Listed here are band gap and formation energy for 16 crystals that contain caesium. They were obtained from calculations with GPAW at the PBEsol level. Mean atomic masses follow from the formula of each crystal and are not results of the calculations. PBEsol generally gives band gaps below the measured ones.

```
crystal            structure  band gap (eV)  mean atomic mass (u)  formation energy (eV/atom)
Cs3Rb                  Fm-3m          0.000                121.05                     −0.0071
CsAuTe                  Pmma          1.057                152.49                     −0.6644
CsRbAgSbI6              P4mm          0.000                120.94                     −0.9539
Cs2Se           antifluorite          1.851                114.93                     −1.0981
Cs2AgBiBr6            P4/mmm          0.000                106.21                     −1.2140
Cs2LiGaBr6            P4/mmm          0.000                 82.19                     −1.4586
Cs2MgCdBr6             P-6m2          3.173                 88.20                     −1.6175
Cs4NaLiGa2Cl12           R3m          3.150                 56.32                     −1.7268
Cs4HfSnCl12             R-3m          2.961                 69.68                     −1.8607
CsRbScTlCl6            F-43m          3.180                 68.04                     −1.9203
Cs6BrCl5                Cmmm          4.824                 87.88                     −1.9947
CsYSn2O6               I-42m          0.985                 55.52                     −2.0250
Cs2CaCl4              I4/mmm          5.139                 63.96                     −2.2694
CsNaTa2O6             P4/mmm          2.025                 61.38                     −2.5679
CsKAl2F8               P-4m2          6.518                 31.50                     −3.2122
Cs2HfF6                P-3m1          7.379                 62.03                     −3.4400
```

At the upper end of the formation energy range is Cs3Rb with −0.0071 eV/atom. At the lower end is Cs2HfF6 with −3.4400 eV/atom. A higher formation energy mostly goes with a higher mean atomic mass in this set. Cs4NaLiGa2Cl12 and Cs6BrCl5 do not follow this tendency. Cs4NaLiGa2Cl12 has the higher formation energy (−1.7268 eV/atom against −1.9947 eV/atom), but its mean atomic mass (56.32 u) is lower than that of Cs6BrCl5 (87.88 u). The same inconsistency appears for CsYSn2O6 relative to Cs2HfF6. CsYSn2O6 has the higher formation energy (−2.0250 eV/atom vs. −3.4400 eV/atom), whereas its mean atomic mass is lower (55.52 u vs. 62.03 u). The 3 crystals that contain rubidium have a mean formation energy of −0.9604 eV/atom. For the others the mean is −1.9346 eV/atom.